# Computed band gap and mean nearest-neighbour distance for a set of crystals of space group I-42d

For 19 crystals of space group I-42d, the band gap and mean nearest-neighbour distance were computed with rev-vdW-DF2 using CP2K 2026.2, and the results are collected in the following table.

```
crystal	band gap (eV)	mean nearest-neighbour distance (Å)
ZnSnSb2	0.00	2.734
ZnSnAs2	0.00	2.540
GaAuS2	0.00	2.372
InAuTe2	0.00	2.795
GaInN2	0.23	2.032
GaCuS2	0.45	2.310
CdGeP2	0.53	2.424
ZnSnP2	0.60	2.440
SiTe2	0.70	2.563
AlAgTe2	1.02	2.693
AuBS2	1.32	2.093
AlCuS2	1.55	2.286
InBN2	1.75	1.765
ScInN2	1.77	2.126
SnO2	2.21	1.979
SiS2	2.82	2.151
GeO2	3.47	1.776
LiAlS2	3.59	2.310
CO2	7.77	1.412
```

- The smallest mean nearest-neighbour distance was calculated for CO2, 1.412 Å, whereas InAuTe2 reaches the largest mean nearest-neighbour distance in the set, 2.795 Å.
- In general, the mean nearest-neighbour distance is smaller where the band gap is larger.
- A counterexample is LiAlS2, whose band gap (3.59 eV) is larger than that of GaInN2 (0.23 eV) but whose mean nearest-neighbour distance (2.310 Å) is larger than the value for GaInN2 (2.032 Å).
- In ZnSnP2 2.440 Å, ZnSnAs2 2.540 Å, ZnSnSb2 2.734 Å, where one element is exchanged for successive members of the same group, the mean nearest-neighbour distance grows from each compound to the next.